## Shear modulus, elastic constant C13, formation energy and elastic constant C12 of crystals of space group P6/mmm that contain boron

The table lists the shear modulus, elastic constant C13, formation energy and elastic constant C12 of 11 crystals of space group P6/mmm that contain boron, as calculated with PBEsol in the unnamed plane-wave code.

| crystal | shear modulus (GPa) | C13 (GPa) | formation energy (eV/atom) | C12 (GPa) |
|---|---|---|---|---|
| YPt6B2 | 54 | 113.85 | -0.6795 | 153.8 |
| TaB2 | 213 | 214.03 | -0.7130 | 148.3 |
| SrPt6B2 | 46 | 101.98 | -0.5329 | 139.2 |
| ThLaIr6B4 | 118 | 218.65 | -0.6822 | 132.4 |
| VB2 | 257 | 135.25 | -0.7996 | 125.5 |
| NbB2 | 219 | 196.15 | -0.7899 | 123.3 |
| CeYCo6B4 | 124 | 174.76 | -0.5463 | 105.7 |
| HfNbB4 | 239 | 155.67 | -0.9372 | 103.4 |
| ZrNbB4 | 236 | 155.34 | -0.9427 | 94.1 |
| LaAg3B2 | 56 | 106.53 | 0.3476 | 89.2 |
| TiB2 | 269 | 112.27 | -1.1300 | 71.6 |

With 269 GPa, the shear modulus of TiB2 is the highest in the table. That of SrPt6B2, 46 GPa, is the lowest. As a rule, crystals whose formation energy is higher have a lower shear modulus. An exception is formed by VB2 and ZrNbB4: VB2 has the higher formation energy (-0.7996 eV/atom against -0.9427 eV/atom), yet its shear modulus is higher (257 GPa against 236 GPa).